## Calculated maximum atomic spin moment and density of states near the Fermi level for point defects in crystals that contain cobalt

The following table gathers the maximum atomic spin moment and density of states near the Fermi level of 9 point defects in crystals that contain cobalt. All values come from calculations with LDA, carried out in VASP. The starting point for these calculations was a set of structures already relaxed with r2SCAN.

| crystal | crystal structure | defect | max. spin moment of an atom (μB) | DOS within 0.4 eV of the Fermi level (states/eV per atom) |
|---|---|---|---|---|
| FeCo2Si | Heusler | Ir-doped, cell of 32 atoms | 2.59 | 1.2 |
| CrCo2Si | Heusler | Nb-doped, cell of 32 atoms | 2.07 | 0.9 |
| Al3Co | P4/mmm | Mn-doped, cell of 32 atoms | 1.83 | 0.5 |
| Al2CoRu | R-3m | Fe-doped, cell of 32 atoms | 1.67 | 0.6 |
| TaCo4Ir | F-43m | Co vacancy, cell of 23 atoms | 1.27 | 1.4 |
| TaCoW2 | F-43m | W vacancy (next to 4 Co and 4 W), cell of 31 atoms | 1.05 | 0.9 |
| TaAlCo2 | Heusler | W-doped, cell of 32 atoms | 0.80 | 0.8 |
| BeCo | CsCl type | As-doped, cell of 32 atoms | 0.19 | 1.0 |
| ZrCo2Si2 | I4/mmm | V-doped, cell of 25 atoms | 0.16 | 0.7 |

The density of states near the Fermi level is highest for the Co vacancy in TaCo4Ir, where it reaches 1.4 states/eV per atom, and lowest for Mn-doped Al3Co, where it comes to 0.5 states/eV per atom. The density of states near the Fermi level does not appear to follow the maximum atomic spin moment in any clear way across this table.